Listed below are 8 point defects in crystals that contain sodium together with their gap between filled and empty levels and maximum atomic spin moment, as calculated with LDA using SIESTA. Before these calculations, all structures were relaxed with PBEsol.

| crystal | crystal structure | defect | gap between filled and empty levels (eV) | max. spin moment of an atom (μB) |
|---|---|---|---|---|
| NaI | rock salt | H interstitial, cell of 33 atoms | 1.23 | 0.50 |
| NaNO3 | R-3c | 4.17% Cl | 0.76 | 0.35 |
| NaBH4 | P4_2/nmc | Na vacancy, cell of 23 atoms | 0.56 | 0.21 |
| NaPF6 | R-3 | P vacancy, cell of 31 atoms | 0.11 | 0.82 |
| NaBiSe2 | R3m | Se interstitial, cell of 33 atoms | 0.10 | 0.86 |
| Na3AlGeSe | Ima2 | Na vacancy (6-fold site), cell of 23 atoms | 0.00 | 0.28 |
| Na2GeO3 | Cmc2_1 | Sb-doped, cell of 36 atoms | 0.00 | 0.22 |
| Na2TaNbO6 | R-3 | Na-on-Nb antisite, cell of 40 atoms | 0.00 | 0.40 |

The values in the table reveal no clear connection between maximum atomic spin moment and gap between filled and empty levels.